This section reports the lattice parameter a, elastic constant C44 and formation energy of 6 crystals of the CsCl type that contain iridium. The values were computed at the PBEsol level using VASP 6.6.1. The mean atomic mass is determined by the formula and does not depend on the calculations.

```
crystal   a (Å)  C44 (GPa)  mean atomic mass (u)  formation energy (eV/atom)
ScIr     3.1917         89                   119                       -1.02
GaIr     3.0211         73                   131                       -0.41
AlIr     2.9910        139                   110                       -0.94
LuIr     3.3156         79                   184                       -0.89
ZnIr     2.9953        139                   129                       -0.10
YIr      3.3837         61                   141                       -0.78
```

In general, the lattice parameter a falls as the elastic constant C44 rises, though not in every case. ScIr and GaIr run against this tendency. ScIr has the higher elastic constant C44 (89 GPa against 73 GPa), yet its lattice parameter a is larger (3.1917 Å against 3.0211 Å).